The table below lists the band gaps of 8 crystals that contain zinc, calculated with PBE+D3(BJ) in Quantum ESPRESSO. The structures were not relaxed in these runs. They had been relaxed earlier with PBEsol. The mean atomic mass was not a result of the calculations. It followed from the chemical formula.

| crystal | band gap (eV) | mean atomic mass (u) |
|---|---|---|
| MgZn3O4 (P-4m2) | 1.3 | 36 |
| MgZn7O8 (Pm) | 1.1 | 38 |
| MgZn3Se2S2 (P3m1) | 1.6 | 55 |
| MgZnCd2S4 (P222_1) | 1.8 | 55 |
| MgZnCd2Se4 (P222_1) | 1.2 | 79 |
| BaZn2As2 (I4/mmm) | 0.0 | 84 |
| ZnHgTeS (P3m1) | 0.0 | 106 |
| ZnCdHgTe3 (P3m1) | 0.2 | 127 |

A larger band gap mostly went together with a lower mean atomic mass. MgZnCd2S4 and MgZn3O4 went against this trend. MgZnCd2S4 had the larger band gap of the two (1.8 eV against 1.3 eV), yet its mean atomic mass was higher: 55 u against 36 u. Of the entries, 5 contain magnesium. Their mean band gap was 1.4 eV, against 0.1 eV for the others. No conclusion was drawn on whether all listed crystals could be made, since calculations of this kind did not address that, and some were hypothetical.